Below are the effective electron mass, formation energy and mean nearest-neighbour distance of 12 crystals of 5 elements. All values were calculated with PBE in CP2K.

```
crystal	electron mass (mₑ)	formation energy (eV/atom)	mean nearest-neighbour distance (Å)
NaLiTa2Ge2O10 (C2)	0.600	-2.2973	1.8679
YScAlInO6 (R3)	0.464	-2.8172	2.0259
Zn4Si2GeSnN8 (P1)	0.221	-0.3802	1.8589
Cd5PbTeSe2S3 (Cm)	0.297	-0.5466	2.6498
CaHfSnPbO6 (Pmm2)	0.561	-2.3001	2.1411
BaSrZrTiO6 (I-4)	0.631	-3.1954	2.1719
Hf3Si2Ge2SnO16 (Pmm2)	0.346	-2.4285	1.8876
Cs4CaSn2PbBr12 (I4/mmm)	0.215	-1.5233	3.1754
AlGa4InAs3P3 (P1)	0.056	-0.3822	2.4381
ScAlGaInO6 (R3)	0.333	-2.4048	1.9774
Al3Ga2Sb2As2P (Cm)	0.064	-0.3251	2.4912
HfSi2Ge4SnO16 (Cm)	0.266	-1.9312	1.8881
```

BaSrZrTiO6 has the largest effective electron mass in the table, 0.631 mₑ, and AlGa4InAs3P3 has the smallest, 0.056 mₑ. As a tendency, the formation energy decreases as the effective electron mass increases, so crystals with a larger effective electron mass mostly show a lower formation energy. The tendency does not hold for NaLiTa2Ge2O10 and Hf3Si2Ge2SnO16. Although the effective electron mass of NaLiTa2Ge2O10 is larger (0.600 mₑ against 0.346 mₑ), its formation energy is higher (-2.2973 eV/atom against -2.4285 eV/atom). The 7 crystals that contain oxygen have a mean effective electron mass of 0.457 mₑ, while the others have one of 0.171 mₑ.